**Calculated minimum optical phonon frequency, volume per atom and maximum zone-centre phonon frequency without LO shift of crystals that contain bismuth**

The 15 crystals that contain bismuth in the table below were calculated with PBE in SIESTA, and for each we give the minimum optical phonon frequency, volume per atom and maximum zone-centre phonon frequency without LO shift.

```
crystal                min. optical phonon at Γ (cm⁻¹)  volume per atom (Å³)  max. phonon at Γ, no LO shift (cm⁻¹)
SrAuBi (P6_3/mmc)                               -36.52                31.000                                125.31
LuYAu2Bi4 (P4mm)                                 29.95                26.512                                130.77
NaBi (P4/mmm)                                   109.21                29.519                                164.17
SrMgCuBi2 (P3m1)                                 42.27                30.018                                246.60
AlInBi2 (R3m)                                    27.71                36.917                                269.09
Sr2Ca2Bi2O (Imm2)                                48.17                29.933                                324.30
Li3Bi (Fm-3m)                                   182.13                19.233                                332.51
BiF3 (Fm-3m)                                   -100.44                12.278                                347.50
BaLiBi (P-6m2)                                   63.11                34.229                                347.53
LiMgBi (half-Heusler)                           131.14                24.137                                359.06
YCd4BiO4 (P4/mmm)                                11.92                19.153                                442.09
GaBiN2 (R-3m)                                  -118.56                13.700                                457.06
CuBiO3 (R-3c)                                  -101.82                14.120                                482.78
NaLiBi2O6 (R3)                                  136.43                13.569                                535.52
Sr2MgBiO6 (Fm-3m)                              -149.17                14.411                                670.03
```

The volume per atom ranges from 12.278 Å³ for BiF3 to 36.917 Å³ for AlInBi2. On the whole, the volume per atom falls as the maximum zone-centre phonon frequency without LO shift rises. One departure concerns BaLiBi and LuYAu2Bi4. With 347.53 cm⁻¹, BaLiBi has a higher maximum zone-centre phonon frequency without LO shift than LuYAu2Bi4 with 130.77 cm⁻¹, but its volume per atom is larger: 34.229 Å³ compared with 26.512 Å³. The tendency also fails for Sr2MgBiO6 compared with BiF3. The maximum zone-centre phonon frequency without LO shift of Sr2MgBiO6 is higher (670.03 cm⁻¹ against 347.50 cm⁻¹), and yet its volume per atom is larger than that of BiF3 (14.411 Å³ against 12.278 Å³). Averaged over the 5 crystals that contain oxygen, the volume per atom is 18.237 Å³. For the remaining crystals it is 25.754 Å³. Where the table shows a negative phonon frequency, that frequency is in fact imaginary, and the structure is not stable in the form computed here.